We start from a table of 6 crystals that contain phosphorus. For each one it gives the density, mean nearest-neighbour distance and Fermi velocity, as calculated with PBEsol in VASP 6.6.1.

```
crystal	structure	density (g/cm³)	mean nearest-neighbour distance (Å)	mean Fermi velocity (×10⁵ m/s)
CuPO2	P4mm	5.069	1.957	6.155
AlP	NiAs type	3.028	2.514	5.828
BiP	zinc blende	6.058	2.775	5.631
VP2	P6/mmm	4.962	2.441	4.963
VAgP2	R-3m	6.248	2.482	3.105
KTiPCl	R3m	2.917	2.668	1.015
```

In this table, the density and the mean nearest-neighbour distance show no clear relation. Looking down the density column, the largest value belongs to VAgP2 (6.248 g/cm³) and the smallest to KTiPCl (2.917 g/cm³).